# Crystals of space group I-4m2: minimum direct gap and density

Using SIESTA with WC, we calculated the minimum direct gap and density for 8 crystals of space group I-4m2. The table shows what came out.

```
crystal     minimum direct gap (eV)  density (g/cm³)
AlGa2Sb3                        0.4             5.04
In5AsP4                         0.4             4.87
Ga5AsP4                         1.4             4.33
Al5AsP4                         1.5             2.62
MgZn2SeS2                       2.0             3.78
HfSi2GeO8                       1.3             5.90
Mg2HgTe2Se                      1.0             5.20
CaMgNCl                         1.4             2.79
```

The highest density belongs to HfSi2GeO8 (5.90 g/cm³). The lowest density belongs to Al5AsP4 (2.62 g/cm³). On the whole, the density goes down as the minimum direct gap goes up: where the minimum direct gap is larger, the density tends to be lower. The tendency does not hold everywhere. Compare HfSi2GeO8 and In5AsP4: the minimum direct gap is 1.3 eV for HfSi2GeO8 and 0.4 eV for In5AsP4, while the density is 5.90 g/cm³ for HfSi2GeO8 and 4.87 g/cm³ for In5AsP4, so the density of HfSi2GeO8 is higher. The series Al5AsP4 2.62 g/cm³, Ga5AsP4 4.33 g/cm³, In5AsP4 4.87 g/cm³ swaps one element for the next one down its group, and each step raises the density.